# Outward shift of the neighbours and gap between filled and empty levels of oxygen vacancies, calculated values

The table lists the outward shift of the neighbours and gap between filled and empty levels of 16 oxygen vacancies, calculated with PBE+D3(BJ) in VASP 6.6.1.

| crystal | crystal structure | defect | mean outward shift of neighbours (Å) | gap between filled and empty levels (eV) |
|---|---|---|---|---|
| Mg3H4O5 | P-3m1 | O vacancy (site 2 of 3), cell of 47 atoms | -0.934 | 4.49 |
| Si3As2O9 | P6_3/m | O vacancy (next to 1 As and 1 Si), cell of 27 atoms | -0.309 | 3.58 |
| AlHO2 | Cmc2_1 | O vacancy (4-fold site), +0.8% biaxial strain in the (010) plane, cell of 31 atoms | -0.028 | 3.47 |
| CdH2O2 | P-3m1 | O vacancy, +1% biaxial strain in the (0001) plane, cell of 44 atoms | -1.194 | 2.16 |
| Mg4H2O5 | P-3m1 | O vacancy (site 3 of 3), cell of 43 atoms | 0.011 | 1.81 |
| SbOF | Pnma | O vacancy, cell of 23 atoms | -0.077 | 1.54 |
| HgO | P3_221 | O vacancy, −0.75% biaxial strain in the (0001) plane, cell of 23 atoms | -0.300 | 1.44 |
| ZnO | rock salt | O vacancy, cell of 31 atoms | -0.075 | 1.31 |
| Mg2ZnO3 | P-3m1 | O vacancy (next to 6 Mg), cell of 23 atoms | 0.009 | 1.10 |
| HfO2 | CdI2 type | O vacancy, cell of 26 atoms | 0.013 | 0.84 |
| MgSn2O3 | P2_1/m | O vacancy (next to 4 Sn), cell of 23 atoms | -0.075 | 0.63 |
| NiO2 | P-3m1 | O vacancy, −0.5% biaxial strain in the (0001) plane, cell of 26 atoms | -0.011 | 0.55 |
| ZrO2 | CdI2 type | O vacancy, cell of 26 atoms | 0.010 | 0.43 |
| Sb2Te2O | C2/m | O vacancy, cell of 29 atoms | 0.052 | 0.00 |
| MgPbO2 | P4mm | O vacancy, cell of 31 atoms | 0.178 | 0.00 |
| MgZn2Sn3O6 | Pm | O vacancy (next to 3 Sn and 1 Zn), cell of 23 atoms | 0.122 | 0.00 |

The gap between filled and empty levels mostly decreases as the outward shift of the neighbours increases. Compared with the O vacancy in MgSn2O3, the O vacancy in Mg4H2O5 has a larger outward shift of the neighbours (0.011 Å against -0.075 Å) but a larger gap between filled and empty levels (1.81 eV against 0.63 eV), contrary to the trend.